## Crystals that contain oxygen and their calculated mean nearest-neighbour distance, maximum atomic spin moment and formation energy

This table reports calculated mean nearest-neighbour distance, maximum atomic spin moment and formation energy for 9 crystals that contain oxygen. The calculations were made with PBEsol in the unnamed plane-wave code.

```
crystal    structure  mean nearest-neighbour distance (Å)  max. spin moment of an atom (μB)  formation energy (eV/atom)
K6MnO4        P6_3mc                               2.3677                             3.551                     -1.1867
Sr2MnO3         Immm                               2.1128                             2.755                     -2.4291
La2MnCdO6        R-3                               2.0230                             2.508                     -2.5366
NbVO4           P2_1                               1.9960                             1.295                     -2.5568
BaSrVSbO6         Pm                               1.9883                             0.402                     -2.3071
ScTiAl2O6         R3                               1.9061                             0.639                     -3.0986
ZnCuGe2O6         R3                               1.9041                             0.632                     -1.4076
V3IrO8          C2/m                               1.9006                             0.548                     -2.0471
Ni3SO6            R3                               1.7867                             1.562                     -0.7227
```

Of the crystals in the table, K6MnO4 has the largest maximum atomic spin moment (3.551 μB) and BaSrVSbO6 the smallest (0.402 μB). Crystals with a larger mean nearest-neighbour distance mostly have a larger maximum atomic spin moment as well. BaSrVSbO6 does not fit this tendency: its mean nearest-neighbour distance is larger than that of Ni3SO6 (1.9883 Å against 1.7867 Å), yet its maximum atomic spin moment is smaller (0.402 μB against 1.562 μB). Averaged over the 3 crystals that contain manganese, the maximum atomic spin moment is 2.938 μB. For the rest of the table, the mean is 0.846 μB.